Logged here are 6 crystals of space group Cmmm with their degree of spin polarisation near the Fermi level and mean nearest-neighbour distance, computed at the PBE level using VASP.

```
crystal   degree of spin polarisation (%)  mean nearest-neighbour distance (Å)
MgCrF4                              100.0                                 2.00
CrNiPdPt                             44.6                                 2.60
TaMn                                 34.5                                 2.57
MgCuF4                              100.0                                 2.01
TiCrS4                               73.6                                 2.34
CoCu2Pt                              70.5                                 2.59
```

By and large, the degree of spin polarisation near the Fermi level falls as the mean nearest-neighbour distance rises. Crystals whose mean nearest-neighbour distance is larger tend to have a degree of spin polarisation near the Fermi level that is lower. It does not hold for CrNiPdPt against TaMn: mean nearest-neighbour distance 2.60 Å against 2.57 Å, but degree of spin polarisation near the Fermi level 44.6 % against 34.5 %, so the degree of spin polarisation near the Fermi level of CrNiPdPt is higher.

Mean nearest-neighbour distance runs from 2.00 Å for MgCrF4 up to 2.60 Å for CrNiPdPt. TaMn and CoCu2Pt have almost the same mean nearest-neighbour distance (2.57 Å and 2.59 Å), yet their values of degree of spin polarisation near the Fermi level differ clearly: 34.5 % against 70.5 %.